Computed density and formation energy, crystals that contain mercury

For 9 crystals that contain mercury, the table gives the density and formation energy as calculated with LDA in SIESTA.

| crystal | structure | density (g/cm³) | formation energy (eV/atom) |
|---|---|---|---|
| MgCd2HgTe4 | I-4 | 6.0 | -0.3742 |
| MgHgTe10 | C2/m | 6.7 | -0.0230 |
| Zn2Cd3Hg3Se8 | Cmm2 | 6.7 | -0.4129 |
| Ag2HgSiTe4 | I-42m | 6.7 | 0.0351 |
| ZnCd2Hg2Se5 | Imm2 | 6.8 | -0.4007 |
| Hg5TeSe2S2 | Imm2 | 8.0 | -0.1995 |
| HgSe | wurtzite | 8.0 | -0.1941 |
| Mg2In2HgPb | Pm | 8.3 | -0.1270 |
| LiHgN | half-Heusler | 9.6 | -0.1263 |

We find no clear link between formation energy and density in these data.

Compared with measurement, LDA usually gives slightly smaller volumes. The densities are then slightly too high.